### Calculated change in volume per atom and distance to the site's neighbours: point defects in crystals that contain germanium

Each row is one of 12 point defects in crystals that contain germanium, with its change in volume per atom and distance to the site's neighbours as calculated with PBEsol in Quantum ESPRESSO 7.5.

| crystal | crystal structure | defect | change in volume (%) | mean distance to neighbours (Å) |
|---|---|---|---|---|
| Ge2TeS | Pm | 25% P | -2.012 | 2.46 |
| LaIrGe3 | I4mm | 16.7% Si | -1.466 | 2.52 |
| Si2GeSn | R3m | Mg-doped, cell of 28 atoms | -1.063 | 2.54 |
| LiPd2Ge | Heusler | 25% Al | -0.323 | 2.59 |
| SiGe3 | P3m1 | 4.17% As | 0.610 | 2.50 |
| ZnGeN2 | P3m1 | 25% Al | 0.717 | 1.91 |
| Ti3GeO8 | C222 | 12.5% N | 1.197 | 1.98 |
| Mg2Ge | antifluorite | In-doped, cell of 24 atoms | 2.475 | 2.82 |
| SiGe | R-3m | 25% Al, −1% biaxial strain in the (0001) plane | 3.120 | 2.48 |
| Si5Ge3 | P-43m | 10% Sb | 3.451 | 2.60 |
| Co4Si3Ge | R3 | 12.5% Pt | 3.972 | 2.62 |
| SiGeO4 | Cmmm | Sb-doped, +1% biaxial strain in the (001) plane, cell of 24 atoms | 4.678 | 2.03 |

If we look down the distance to the site's neighbours column, In-doped Mg2Ge has the largest distance to the site's neighbours, 2.82 Å, while ZnGeN2 with 25% Al has the smallest distance to the site's neighbours, 1.91 Å. As for change in volume per atom and distance to the site's neighbours, I can't see a clear link between them in these numbers.